Computed mean nearest-neighbour distance, density of states near the Fermi level and formation energy for crystals that contain bismuth

We calculated the mean nearest-neighbour distance, density of states near the Fermi level and formation energy of 15 crystals that contain bismuth with PBEsol, using VASP 6.6.1, and list them in the following table. Unlike the calculated columns, the mean atomic mass comes from the formula.

| crystal | structure | mean nearest-neighbour distance (Å) | DOS within 0.2 eV of the Fermi level (states/eV per atom) | formation energy (eV/atom) | mean atomic mass (u) |
|---|---|---|---|---|---|
| Ti4AlBiC2 | P-6m2 | 2.323 | 0.440 | -0.664 | 56.43 |
| GaBiN2 | R-3m | 2.275 | 0.080 | 0.404 | 76.68 |
| Bi2Sb2P3Cl3 | Cm | 2.517 | 0.285 | -0.064 | 86.08 |
| Li2PbBiN | P4mm | 2.337 | 0.113 | -0.042 | 88.81 |
| BaFe2BiP | I4mm | 2.477 | 0.800 | -0.417 | 97.79 |
| Li2PbBiSb | P4mm | 2.908 | 0.434 | -0.107 | 110.36 |
| SrPd2BiAs | I4mm | 2.720 | 0.406 | -0.652 | 116.87 |
| AlGaBi2 | R3m | 2.743 | 0.055 | 0.082 | 128.67 |
| NaPtRhBi | F-43m | 2.841 | 0.884 | 0.041 | 132.49 |
| Zr4Bi4C | I4/mmm | 2.681 | 0.989 | 0.268 | 134.76 |
| CuAu2Bi | Heusler | 2.904 | 0.496 | 0.204 | 166.62 |
| SmYAu2Bi4 | P4mm | 3.097 | 1.320 | -0.588 | 183.64 |
| CuAu3Bi4 | P2/m | 2.789 | 0.404 | -0.023 | 186.30 |
| HgPbBi2 | P4/mmm | 3.305 | 0.530 | 0.038 | 206.44 |
| PbBi | P4/mmm | 3.458 | 0.515 | 0.024 | 208.09 |

Of all entries, PbBi has the largest mean nearest-neighbour distance, at 3.458 Å, and GaBiN2 the smallest mean nearest-neighbour distance, at 2.275 Å. Across the table, a larger mean nearest-neighbour distance and a higher mean atomic mass generally occur together. Li2PbBiSb runs against this trend: its mean nearest-neighbour distance is larger than that of Zr4Bi4C (2.908 Å against 2.681 Å), yet its mean atomic mass is lower (110.36 u against 134.76 u).